Computed density and minimum optical phonon frequency of crystals of space group Cm that contain phosphorus

PBEsol calculations in VASP gave the density and minimum optical phonon frequency listed here for 8 crystals of space group Cm that contain phosphorus.

| crystal | density (g/cm³) | min. optical phonon at Γ (cm⁻¹) |
|---|---|---|
| In4As2PN | 5.693 | 30.86 |
| In4SbAs2P | 5.449 | 35.88 |
| AlB3As2P2 | 3.863 | 54.88 |
| Al2GaAs2P | 3.834 | 84.20 |
| Al2GaSbP2 | 3.712 | 71.89 |
| Al4SbAs2P | 3.589 | 59.16 |
| GaB4P5 | 3.428 | 107.54 |
| Al3Ga2AsP4 | 3.349 | 86.08 |

Of the crystals listed, In4As2PN had the highest density, 5.693 g/cm³, and Al3Ga2AsP4 the lowest density, 3.349 g/cm³. A tendency showed between density and minimum optical phonon frequency: as one rose, the other mostly fell. The comparison of Al2GaAs2P with Al4SbAs2P ran the other way. With 3.834 g/cm³ against 3.589 g/cm³, Al2GaAs2P had the higher density, yet its minimum optical phonon frequency of 84.20 cm⁻¹ was higher than the 59.16 cm⁻¹ of Al4SbAs2P. Averaged over the 5 crystals that contain aluminium, the density was 3.669 g/cm³. For the rest it was 4.857 g/cm³.